Using the unnamed code, the density of states near the Fermi level, defect formation energy and maximum shift of a host atom of the 6 point defects in crystals that contain nickel collected in this table were computed with PBE.

| crystal | crystal structure | defect | DOS within 0.4 eV of the Fermi level (states/eV per atom) | defect formation energy (eV) | max. shift of a host atom (Å) |
|---|---|---|---|---|---|
| Co4NiSi10 | C2/m | Si interstitial, cell of 31 atoms | 0.223 | 2.516 | 1.95 |
| Ni3IrSi4 | Pm | Ir interstitial, cell of 33 atoms | 0.292 | 2.057 | 0.45 |
| Ni3PtSi4 | Pm | Ni vacancy (site 2 of 3), cell of 31 atoms | 0.301 | 1.785 | 0.21 |
| NiSi | Pnma | Si-on-Ni antisite, cell of 32 atoms | 0.349 | 3.760 | 0.15 |
| Al2NiRu | P4/mmm | Ni vacancy, cell of 31 atoms | 0.381 | 1.393 | 0.05 |
| AlNi | R-3m | C interstitial, cell of 33 atoms | 0.479 | 1.599 | 0.11 |

Moving to entries with a higher density of states near the Fermi level, one usually finds that the maximum shift of a host atom is smaller. An exception is the C interstitial in AlNi: its density of states near the Fermi level (0.479 states/eV per atom) is higher than that of the Ni vacancy in Al2NiRu (0.381 states/eV per atom), yet its maximum shift of a host atom, 0.11 Å, is larger than that of the Ni vacancy in Al2NiRu (0.05 Å). With 0.479 states/eV per atom, the C interstitial in AlNi shows the highest density of states near the Fermi level in the table, while the lowest density of states near the Fermi level, 0.223 states/eV per atom, belongs to the Si interstitial in Co4NiSi10. Defect energies are for neutral defects, with atoms exchanged with the pure elements.